# Calculated minimum optical phonon frequency and formation energy of crystals that contain germanium

Below are 15 crystals that contain germanium with their minimum optical phonon frequency and formation energy, each calculated with PET-OMat-S using UPET 0.3.1.

| crystal | structure | min. optical phonon at Γ (cm⁻¹) | formation energy (eV/atom) |
|---|---|---|---|
| TiPtGe | half-Heusler | 189.66 | -0.8740 |
| Si7GeC6 | Imm2 | 116.91 | -0.0653 |
| Co3PtGe4 | Pm | 87.37 | -0.2817 |
| Ta3GeN | Cmcm | 78.62 | -0.6411 |
| NiIrGe2 | P2_1/m | 74.14 | -0.3182 |
| Zr6GeBi2 | P-62m | 73.22 | -0.4795 |
| Si7Ge5 | Cm | 65.22 | 0.0180 |
| MgSi2GeAs4 | I-4 | 61.13 | -0.0541 |
| Pt2Ir2SiGe3 | Pm | 59.35 | -0.4890 |
| SiGe3 | P-6m2 | 51.69 | 0.0201 |
| Ge3Sn | Cmcm | 39.05 | 0.0295 |
| Si3GeSn4 | R3m | 23.25 | 0.1945 |
| Co6GeSnC2 | P4/mmm | -68.71 | -0.0011 |
| Ru6SiGe | P4/mmm | -73.04 | 0.1251 |
| GeSb2Te2S2 | Cm | -142.04 | -0.0857 |

On the whole, a higher minimum optical phonon frequency goes with a lower formation energy, but not in every case. Compare Si7GeC6 and Pt2Ir2SiGe3. The minimum optical phonon frequency is higher for Si7GeC6 (116.91 cm⁻¹ against 59.35 cm⁻¹), but the formation energy of Si7GeC6 is higher (-0.0653 eV/atom against -0.4890 eV/atom), contrary to the trend.

A second exception is SiGe3 against GeSb2Te2S2: SiGe3 has the higher minimum optical phonon frequency (51.69 cm⁻¹ against -142.04 cm⁻¹), yet its formation energy of 0.0201 eV/atom is higher than the -0.0857 eV/atom of GeSb2Te2S2. The formation energy spans from -0.8740 eV/atom for TiPtGe to 0.1945 eV/atom for Si3GeSn4. If we split the table, the 3 crystals that contain platinum come to a mean formation energy of -0.5482 eV/atom, compared with -0.1048 eV/atom for the remaining ones.

A word on reading the phonon table: frequencies are imaginary wherever a negative number is shown, and that tells us the structure is unstable in this form.